The table collects PBEsol results from Quantum ESPRESSO 7.5 for the net spin moment per atom and mean nearest-neighbour distance of 6 crystals of space group Cmmm that contain nitrogen.

```
crystal,net moment per atom (μB),mean nearest-neighbour distance (Å)
Hf2TiVN4,0.106,2.1722
Nb2Cr3WN6,0.553,2.1028
MnCrN2F2,0.833,1.8851
MnNF,0.985,1.9033
Fe2Ni2N,1.021,1.8761
Mn2Fe2N,1.589,1.8725
```

- A larger net spin moment per atom largely goes together with a smaller mean nearest-neighbour distance, though not for every pair of crystals.
- The tendency does not hold for MnNF and MnCrN2F2. With a net spin moment per atom of 0.985 μB, MnNF exceeds MnCrN2F2 (0.833 μB) in this respect, but its mean nearest-neighbour distance of 1.9033 Å is larger than that of MnCrN2F2, which is 1.8851 Å.
- The largest mean nearest-neighbour distance belongs to Hf2TiVN4, with 2.1722 Å. At the other end, the mean nearest-neighbour distance of Mn2Fe2N is smallest, with 1.8725 Å.